We calculated the formation energy and density of states near the Fermi level of 13 crystals of space group R-3m with LDA in Quantum ESPRESSO and list the results below. The mean atomic mass requires no calculation, since the formula alone fixes it.

```
crystal   mean atomic mass (u)  formation energy (eV/atom)  DOS within 0.2 eV of the Fermi level (states/eV per atom)
NiPt                       127                       -0.03                                                       1.54
ZrNb4N5                     53                       -1.58                                                       0.46
Hf3V2CN4                    71                       -1.65                                                       0.46
TaNb4N5                     62                       -1.40                                                       0.45
Al5Ni2                      36                       -0.27                                                       0.38
Cu4Pt                       90                       -0.03                                                       0.32
TiWC2                       64                       -0.53                                                       0.30
Hf2PC                      100                       -1.16                                                       0.30
Al5P2N3                     24                       -0.78                                                       0.20
CoNiSi4                     38                       -0.57                                                       0.17
Y5P2N3                      55                       -1.80                                                       0.17
HfTiC2                      63                       -0.94                                                       0.15
Hf3TiC4                     79                       -0.97                                                       0.15
```

Of the crystals listed, 3 contain nickel. Their density of states near the Fermi level averages 0.70 states/eV per atom, that of the others 0.30 states/eV per atom. Ranked by density of states near the Fermi level, the crystals show no orderly sequence in mean atomic mass.